Table of defect formation energy and maximum shift of a host atom: arsenic interstitials in crystals that contain arsenic

For 15 arsenic interstitials in crystals that contain arsenic we calculated the defect formation energy and maximum shift of a host atom with r2SCAN in VASP. The values are set out in the following table.

```
crystal   crystal structure                             defect  defect formation energy (eV)  max. shift of a host atom (Å)
In3AsP2                Pmm2  As interstitial, cell of 25 atoms                          3.12                           1.40
BAs             zinc blende  As interstitial, cell of 33 atoms                          8.17                           1.15
YCuAs2               P4/nmm  As interstitial, cell of 33 atoms                          3.21                           1.17
Ag3As              P6_3/mmc  As interstitial, cell of 25 atoms                          1.45                           0.80
Al4AsP3                  Cm  As interstitial, cell of 49 atoms                          3.95                           1.01
CdAs2                I4_122  As interstitial, cell of 25 atoms                          1.91                           0.93
AlAs            zinc blende  As interstitial, cell of 33 atoms                          5.08                           1.22
GaInAs2                P3m1  As interstitial, cell of 37 atoms                          2.41                           1.33
Ga2SbAs                P3m1  As interstitial, cell of 37 atoms                          2.44                           1.34
AlInSbAs                R3m  As interstitial, cell of 29 atoms                          2.70                           1.04
InAs               wurtzite  As interstitial, cell of 37 atoms                          2.57                           1.40
Sb2AsS2                C2/m  As interstitial, cell of 31 atoms                          2.44                           0.78
B6AsP5                   Cm  As interstitial, cell of 25 atoms                          9.15                           1.21
AlGaAsP                P3m1  As interstitial, cell of 37 atoms                          3.31                           1.12
Nb2AsC             P6_3/mmc  As interstitial, cell of 33 atoms                          6.57                           0.43
```

At the top of the range for defect formation energy is the As interstitial in B6AsP5, with 9.15 eV. At the bottom is the As interstitial in Ag3As, with 1.45 eV. The defect formation energy and the maximum shift of a host atom do not appear to be related in any consistent way here. Although the defect formation energy of the As interstitial in GaInAs2 (2.41 eV) is close to that of the As interstitial in Sb2AsS2 (2.44 eV), their maximum shifts of a host atom differ markedly: 1.33 Å against 0.78 Å.